This table gives the Fermi velocity and density of states near the Fermi level of 6 crystals that contain oxygen as calculated with RPBE in SIESTA 5.4.2.

```
crystal           mean Fermi velocity (×10⁵ m/s)  DOS within 0.2 eV of the Fermi level (states/eV per atom)
Sn2O (CdI2 type)                             8.7                                                       0.47
VO (rock salt)                               2.2                                                       1.02
CuO (P4_2/mmc)                               2.9                                                       0.57
MnCoO2 (R-3m)                                0.8                                                       0.95
Ti2O (CdI2 type)                             3.8                                                       0.36
CoNiO2 (R-3m)                                1.2                                                       0.72
```

Of all crystals in the table, Sn2O has the highest Fermi velocity, at 8.7 ×10⁵ m/s, and MnCoO2 the lowest, at 0.8 ×10⁵ m/s. In most pairs of crystals, the one with the higher density of states near the Fermi level has the lower Fermi velocity. The tendency does not hold for Sn2O compared with Ti2O. With 0.47 states/eV per atom its density of states near the Fermi level is higher than the 0.36 states/eV per atom of Ti2O, while its Fermi velocity of 8.7 ×10⁵ m/s is higher than 3.8 ×10⁵ m/s.